Band gaps in a set of crystals that contain tin

The band gaps shown here for 8 crystals that contain tin were obtained by calculation, with HSE06@PBE as the method and GPAW 26.7.0 as the program. Before these calculations, the structures had been relaxed with a different method, rev-vdW-DF2. The column for mean atomic mass is determined by the formula alone, not by the calculations.

```
crystal     structure  band gap (eV)  mean atomic mass (u)
SiSnTe2F2      Pmn2_1           0.98                  73.3
Sn6SeS5          Amm2           0.53                  79.3
SnPbI2Br2          Pm           2.40                 123.3
SnPb3O4          I4mm           1.51                 100.5
SnPb3I8          P3m1           2.60                 146.3
SnPbBr4          C2/m           2.84                 107.6
MgSn5O6          P4mm           1.13                  59.5
Sn2SbS2Cl3     Cmc2_1           1.39                  66.2
```

No crystal in the table exceeds SnPbBr4 in band gap, which reaches 2.84 eV there, and none falls below Sn6SeS5, at 0.53 eV. There is a tendency here: where the band gap is larger, the mean atomic mass is mostly higher as well. MgSn5O6 does not fit this tendency: its band gap is larger than that of Sn6SeS5 (1.13 eV against 0.53 eV), yet its mean atomic mass is lower (59.5 u against 79.3 u). The mean band gap is 2.34 eV for the 4 crystals that contain lead and 1.01 eV for all the others.